Calculated minimum direct gaps of crystals of space group P-4m2

We calculated the minimum direct gaps of 8 crystals of space group P-4m2 with HSE06, using VASP 6.6.1, and list them in the following table. The geometries come from a prior relaxation with r2SCAN. The listed mean atomic mass derives from composition alone, not from the calculations.

| crystal | minimum direct gap (eV) | mean atomic mass (u) |
|---|---|---|
| Al2CS | 2.31 | 24.5 |
| Zn3CdO4 | 1.81 | 46.6 |
| AlGaIn2P4 | 2.19 | 56.3 |
| CuInS2 | 1.17 | 60.6 |
| AlGaIn2As4 | 1.12 | 78.3 |
| Zn4Te3Se | 2.11 | 90.4 |
| In3CuSb2Se2 | 0.19 | 101.2 |
| AlGaIn2Sb4 | 0.77 | 101.7 |

The mean atomic mass is usually lower where the minimum direct gap is larger. Compared with CuInS2, Zn4Te3Se has a larger minimum direct gap (2.11 eV versus 1.17 eV) and yet a higher mean atomic mass (90.4 u versus 60.6 u). Al2CS has the largest minimum direct gap (2.31 eV) and In3CuSb2Se2 the smallest minimum direct gap (0.19 eV).